For 7 crystals of space group P6_3/mmc, the density and volume per atom were calculated with rev-vdW-DF2, using CP2K. The table collects the results. The mean atomic mass in the table follows from the formula alone and needs no calculation.

| crystal | density (g/cm³) | mean atomic mass (u) | volume per atom (Å³) |
|---|---|---|---|
| TaSn | 8.934 | 150 | 27.847 |
| Ga2InAu2 | 10.390 | 130 | 20.719 |
| Pd2Ge | 10.277 | 95 | 15.375 |
| SrCuP | 4.826 | 61 | 20.889 |
| Zr2AlC | 5.257 | 55 | 17.487 |
| CaCuP | 4.031 | 45 | 18.480 |
| AlCuO2 | 4.992 | 31 | 10.188 |

The volume per atom ranges from 10.188 Å³ for AlCuO2 to 27.847 Å³ for TaSn. As a rule, though not without exceptions, a larger volume per atom goes with a higher mean atomic mass in this table. CaCuP and Pd2Ge go against the tendency. With 18.480 Å³ against 15.375 Å³, the volume per atom of CaCuP is larger, while its mean atomic mass, 45 u, is lower than that of Pd2Ge, 95 u. Ga2InAu2 and SrCuP have nearly the same volume per atom, 20.719 Å³ and 20.889 Å³, but clearly different mean atomic masses: 130 u and 61 u.